The table lists mean nearest-neighbour distance, maximum atomic spin moment and density for 15 crystals that contain vanadium, all calculated with PBEsol in GPAW.

| crystal | structure | mean nearest-neighbour distance (Å) | max. spin moment of an atom (μB) | density (g/cm³) |
|---|---|---|---|---|
| Ti2VWO8 | Cmm2 | 1.9359 | 1.54 | 6.04 |
| HfVO4 | P-42_1m | 1.9422 | 0.98 | 7.29 |
| SrV2P4O14 | P-1 | 1.6237 | 1.82 | 3.46 |
| Ba2VFeO6 | Pmm2 | 2.0422 | 3.20 | 6.38 |
| VSnO2 | R-3m | 2.1014 | 1.68 | 6.26 |
| VBO3 | R-3c | 1.5104 | 1.85 | 4.12 |
| NaV2O5 | Pmmn | 1.8161 | 0.52 | 3.46 |
| YVSi2S2 | P4mm | 2.5484 | 0.30 | 4.44 |
| KVF3 | cubic perovskite | 2.2291 | 2.55 | 3.50 |
| V2CoNiSi2 | R3m | 2.3225 | 0.49 | 5.81 |
| HfVO4 | I4_1md | 1.9422 | 0.97 | 7.29 |
| Ti2NbVCr2N6 | P3m1 | 2.0680 | 2.19 | 6.49 |
| CsVMo2O8 | P-3m1 | 1.8956 | 1.52 | 3.79 |
| VSi3C4 | P3m1 | 1.8940 | 0.40 | 3.58 |
| VS2 | Pa-3 | 2.3762 | 1.41 | 4.00 |

The largest maximum atomic spin moment in the table belongs to Ba2VFeO6 (3.20 μB), the smallest maximum atomic spin moment to YVSi2S2 (0.30 μB). Knowing the mean nearest-neighbour distance of a crystal here says little about its maximum atomic spin moment. Averaged over the 3 crystals that contain silicon, the maximum atomic spin moment is 0.40 μB. The remaining crystals average 1.69 μB.